# Films that contain aluminium and their computed minimum direct gap, electron affinity and ionisation energy

Calculations with revTPSS in VASP supply the minimum direct gap, electron affinity and ionisation energy of 17 films that contain aluminium, and the table collects the results. Before these calculations, the crystal structures had been relaxed with a different method, namely r2SCAN.

```
crystal,crystal structure,film,minimum direct gap (eV),electron affinity (eV),ionisation energy (eV)
Al2O3(001),C2/m,10.9 Å,3.0,3.54,6.561
Al4SbAsP2(11-20),R3m,4.1 Å,2.1,3.65,5.716
AlP(10-10),wurtzite,10.0 Å,2.1,3.80,5.706
AlN(10-10),wurtzite,8.1 Å,2.8,2.89,5.595
Al3In2P5(11-20),R3m,8.0 Å,1.7,4.11,5.540
Al2GaAs2P(010),Imm2,5.9 Å,0.7,4.90,5.421
Al7As5P2(110),–,"14 Å, P at the surface",1.4,4.54,5.408
AlAs(110),–,"14 Å, As at the surface",1.4,4.50,5.403
AlInSbP(11-20),R3m,4.3 Å,1.9,3.61,5.362
Al5SbAs3P(11-20),R3m,8.1 Å,1.3,4.23,5.228
AlSiP3(001),Pnma,6.1 Å,1.5,3.92,5.204
AlGa2In2Sb5(11-20),R3m,4.5 Å,1.4,3.73,4.935
AlGa4Sb5(100),Imm2,4.3 Å,1.3,3.80,4.913
AlGa4Sb2As3(11-20),R3m,8.3 Å,1.2,4.01,4.881
Al4GaSb5(010),Imm2,10.9 Å,1.2,4.24,4.801
AlGa2Sb2As(100),Imm2,8.6 Å,0.6,4.14,4.699
Sc3AlInN5(010),Imm2,4.5 Å,1.2,2.66,3.862
```

Al2O3(001) stands out with a minimum direct gap of 3.0 eV, the largest in the table, while the minimum direct gap of AlGa2Sb2As(100), at 0.6 eV, is the smallest. The table suggests that the ionisation energy follows the minimum direct gap in the same direction, so that a larger minimum direct gap generally goes along with a higher ionisation energy. AlGa2In2Sb5(11-20) and Al2GaAs2P(010) run against this tendency. AlGa2In2Sb5(11-20) has the larger minimum direct gap (1.4 eV against 0.7 eV), while its ionisation energy of 4.935 eV is lower than the 5.421 eV of Al2GaAs2P(010). The 6 crystals that contain gallium have a mean minimum direct gap of 1.1 eV, compared with 1.9 eV for the remaining ones.